The table lists the calculated maximum gap near the Fermi level and change in volume per atom of 7 boron-doped crystals that contain nitrogen. All values were obtained with PBEsol in Quantum ESPRESSO.

```
crystal     crystal structure                     defect  max. gap near the Fermi level (eV)  change in volume (%)
Si3N4                   I-43d  B-doped, cell of 28 atoms                                 3.5                  -2.6
Si2GeN4                 I-42d  B-doped, cell of 28 atoms                                 3.1                  -2.6
AlN                 rock salt  B-doped, cell of 32 atoms                                 3.0                   0.4
Ga3AlN4                 P-43m  B-doped, cell of 32 atoms                                 2.4                  -3.3
Si2Ge3SnN8               Imm2  B-doped, cell of 28 atoms                                 1.5                   0.8
Si3Sn3N8                   Pm  B-doped, cell of 28 atoms                                 1.4                  -2.6
ZnSiN2                    R3m  B-doped, cell of 28 atoms                                 1.2                  -3.1
```

With 0.8 %, B-doped Si2Ge3SnN8 has the largest change in volume per atom of all crystals in the table, whereas the change in volume per atom of B-doped Ga3AlN4 is smallest, at -3.3 %. Within this set, the changes in volume per atom and maximum gaps near the Fermi level show no evident correlation.